This table reports the maximum lasting d-shell moment, maximum instantaneous d-shell moment and quasiparticle mass enhancement of 9 crystals of space group Fmmm, calculated with PBEsol+DMFT using w2dynamics. Structural relaxation had been carried out separately with r2SCAN, prior to the calculations reported here. DMFT describes the paramagnet at 600 K.

| crystal | max. lasting moment of a d shell (μB) | max. instantaneous moment of a d shell (μB) | mass enhancement |
|---|---|---|---|
| W2MoSi6 | 0.00 | 1.660 | 1.0 |
| TaNbSi | 0.06 | 1.726 | 1.1 |
| NbW2Si6 | 0.07 | 1.694 | 1.0 |
| HfMoSi | 0.12 | 1.777 | 1.1 |
| ZrMoSi | 0.12 | 1.783 | 1.1 |
| TaMoSi | 0.14 | 1.767 | 1.1 |
| InRu2Pb3 | 0.18 | 1.480 | 1.2 |
| VW2Si6 | 0.21 | 1.802 | 1.1 |
| Al2Ni3Pt3 | 0.25 | 1.032 | 1.7 |

With 0.25 μB, Al2Ni3Pt3 shows the largest maximum lasting d-shell moment in the table, while the smallest maximum lasting d-shell moment, 0.00 μB, belongs to W2MoSi6. There is a general tendency for the maximum lasting d-shell moment to be larger where the quasiparticle mass enhancement is larger. This does not hold for TaNbSi compared with NbW2Si6. With a larger quasiparticle mass enhancement, 1.1 versus 1.0, TaNbSi nonetheless has a smaller maximum lasting d-shell moment, 0.06 μB versus 0.07 μB.